# Calculated net spin moment per atom and mean nearest-neighbour distance for crystals that contain manganese

I ran PBEsol calculations in the unnamed plane-wave code for 9 crystals that contain manganese and collected their net spin moment per atom and mean nearest-neighbour distance in the table below.

| crystal | structure | net moment per atom (μB) | mean nearest-neighbour distance (Å) |
|---|---|---|---|
| Mg2MnNi4RhC2 | I4/mmm | 0.15 | 2.0573 |
| MnFe2Ni4Pd | Pmmm | 1.50 | 2.4723 |
| MnCoRuSi | F-43m | 1.00 | 2.4782 |
| Mn2NiAuSb2 | R3m | 1.48 | 2.5498 |
| MnGaCu2Te4 | I-4 | 0.50 | 2.5573 |
| Ba2TiMnSe6 | P-3m1 | 0.28 | 2.6551 |
| MnPd | CsCl type | 2.23 | 2.6593 |
| NbMnTlCo | F-43m | 0.61 | 2.6806 |
| MnAu | CsCl type | 0.00 | 2.7173 |

There is no clear tendency linking mean nearest-neighbour distance and net spin moment per atom among these entries. Similar mean nearest-neighbour distance does not mean similar net spin moment per atom here: Ba2TiMnSe6 (2.6551 Å, 0.28 μB) and MnPd (2.6593 Å, 2.23 μB). MnAu has the largest mean nearest-neighbour distance in the table, 2.7173 Å, and Mg2MnNi4RhC2 has the smallest mean nearest-neighbour distance, 2.0573 Å.

Some of these crystals exist only on paper, and calculations of this kind cannot show which of them can be made.